For 12 films that contain arsenic I have put together the minimum direct gap and electron affinity below. None of these numbers are measured. They come from r2SCAN calculations run in the unnamed plane-wave code. Before these calculations, the structures were relaxed with PBE, which is a different method from the one used for the values here.

\begin{tabular}{lrrrr}
\hline
crystal & crystal structure & film & minimum direct gap (eV) & electron affinity (eV) \\
\hline
AlIn2As2N(100) & Imm2 & 7.7 Å & 0.353 & 4.642 \\
InAs(110) & zinc blende & 15.3 Å & 0.674 & 4.418 \\
Ga2SbAs(11-20) & R3m & 6.4 Å & 0.688 & 4.642 \\
Ga2InAs3(010) & Imm2 & 18.7 Å & 0.779 & 4.351 \\
GaIn2As2N(100) & Imm2 & 5.9 Å & 1.030 & 4.181 \\
GaIn2Sb2As(010) & Cm & 9.0 Å & 1.091 & 3.846 \\
CaLiAs(10-10) & P-62m & 18.6 Å & 1.226 & 1.832 \\
Al2Ga3SbAs4(010) & Imm2 & 4.1 Å & 1.424 & 3.757 \\
In5AsP4(100) & Imm2 & 8.5 Å & 1.445 & 3.957 \\
CdAs(001) & Pbca & 4.1 Å & 1.486 & 3.457 \\
GaInAsN(11-20) & R3m & 3.7 Å & 1.790 & 3.904 \\
Ga2AsN(11-20) & R3m & 3.6 Å & 2.506 & 3.407 \\
\hline
\end{tabular}

The electron affinity and the minimum direct gap mostly move in opposite directions here, with a larger electron affinity usually meaning a smaller minimum direct gap. The tendency does not hold for GaInAsN(11-20) and CaLiAs(10-10). Although GaInAsN(11-20) has a larger electron affinity (3.904 eV against 1.832 eV), its minimum direct gap (1.790 eV) is larger than that of CaLiAs(10-10) (1.226 eV). Of the crystals in the table, Ga2AsN(11-20) has the largest minimum direct gap (2.506 eV) and AlIn2As2N(100) the smallest minimum direct gap (0.353 eV). CdAs(001) and Ga2AsN(11-20) have nearly the same electron affinity (3.457 eV and 3.407 eV), but their minimum direct gap differs clearly: 1.486 eV against 2.506 eV.